## Volume per atom, density and band gap of crystals of space group P-4m2

The table below lists volume per atom, density and band gap for 8 crystals of space group P-4m2. All values are calculated, using PBEsol+D3(BJ) in SIESTA 5.4.2.

<table>
<tr><th>crystal</th><th>volume per atom (Å³)</th><th>density (g/cm³)</th><th>band gap (eV)</th></tr>
<tr><td>MgCu2F12</td><td>12.524</td><td>3.4</td><td>0.000</td></tr>
<tr><td>AlInSbAs</td><td>28.092</td><td>5.0</td><td>0.186</td></tr>
<tr><td>GaBP2</td><td>15.391</td><td>3.8</td><td>0.208</td></tr>
<tr><td>SiSnC2</td><td>12.851</td><td>5.5</td><td>1.012</td></tr>
<tr><td>MgHgS2</td><td>23.691</td><td>5.1</td><td>1.356</td></tr>
<tr><td>GaAlP2</td><td>20.050</td><td>3.3</td><td>1.440</td></tr>
<tr><td>AlInP2</td><td>22.532</td><td>3.8</td><td>1.478</td></tr>
<tr><td>MgZnO2</td><td>11.737</td><td>4.3</td><td>2.010</td></tr>
</table>

MgZnO2 has the largest band gap, at 2.010 eV. MgCu2F12 has the smallest, at 0.000 eV. I looked for a relation between band gap and volume per atom. In this table there isn't a clear one.